Calculated density, birefringence, static permittivity and electronic permittivity for a set of crystals that contain oxygen

I calculated the density, birefringence, static permittivity and electronic permittivity of 6 crystals that contain oxygen with PBEsol in VASP. The results are in the table.

| crystal | structure | density (g/cm³) | birefringence, extraordinary less ordinary index | static relative permittivity | electronic relative permittivity |
|---|---|---|---|---|---|
| CaZnC2O6 | R-3 | 3.505 | -0.23 | 9.63 | 3.1 |
| Al6TeO12 | R-3 | 4.602 | -0.03 | 12.67 | 3.7 |
| GeO2 | P3_121 | 4.251 | 0.03 | 6.38 | 3.2 |
| CuScO2 | P6_3/mmc | 4.627 | -0.16 | 13.46 | 6.0 |
| HfZnO3 | R-3 | 8.496 | -0.12 | 19.83 | 4.7 |
| Mg2TiO4 | spinel | 3.627 | 0.00 | 9.77 | 3.8 |

The density ranges from 3.505 g/cm³ for CaZnC2O6 to 8.496 g/cm³ for HfZnO3. There is a tendency for the density to be higher in crystals whose static permittivity is higher. An exception is CaZnC2O6: its static permittivity is higher than that of GeO2 (9.63 against 6.38), yet its density is lower (3.505 g/cm³ against 4.251 g/cm³).